Crystals that contain chlorine: band gaps

We calculated band gaps for 6 crystals that contain chlorine with LDA, using GPAW. The table gives the results. Before the calculations, each structure was relaxed with HSE06+D3. The mean atomic mass column follows directly from each formula and was not calculated.

| crystal | structure | mean atomic mass (u) | band gap (eV) |
|---|---|---|---|
| GeCl3 | R-3 | 45 | 3.38 |
| GaHgCl4 | P-1 | 69 | 2.73 |
| HgCl2 | Pnma | 90 | 2.72 |
| CaCl2O4 | Ccce | 25 | 2.68 |
| HgCl | I4/mmm | 118 | 2.57 |
| AsCl5 | C2/m | 42 | 0.71 |

The band gap varies without clear regard to the mean atomic mass. The band gap ranges from 0.71 eV for AsCl5 to 3.38 eV for GeCl3.